Using the unnamed code with r2SCAN, we computed the work function and density of states near the Fermi level of 11 films that contain tin. The table summarizes the results. Before these calculations, the crystal structures were relaxed with PBE.

```
crystal,crystal structure,film,work function (eV),DOS within 0.2 eV of the Fermi level (states/eV per atom)
Zr2SnC(11-20),P6_3/mmc,6.8 Å,3.3,0.62
WSiSn(0001),–,"9 Å, Sn at the surface",3.6,0.62
AuPdSn8(010),C222,11.8 Å,4.1,0.43
Ni4Si2GeSn(010),–,"12 Å, Sn at the surface",4.2,0.41
Cd2Ni3Sn2(001),C2/m,9.8 Å,4.3,0.68
IrSn4(110),Ccce,5.6 Å,4.4,0.50
CuAuSn2(010),Imm2,5.3 Å,4.5,0.58
Al2Ni3Sn(11-20),–,"8 Å, Sn at the surface",4.6,0.68
Si2Ge3Sn2C(010),Cm,9.7 Å,4.6,0.27
CdSnTe3(11-20),R3m,6.6 Å,5.0,0.45
PtSn3Te8(10-10),P-3m1,11.1 Å,5.0,0.57
```

Within this set, work function and density of states near the Fermi level appear unrelated.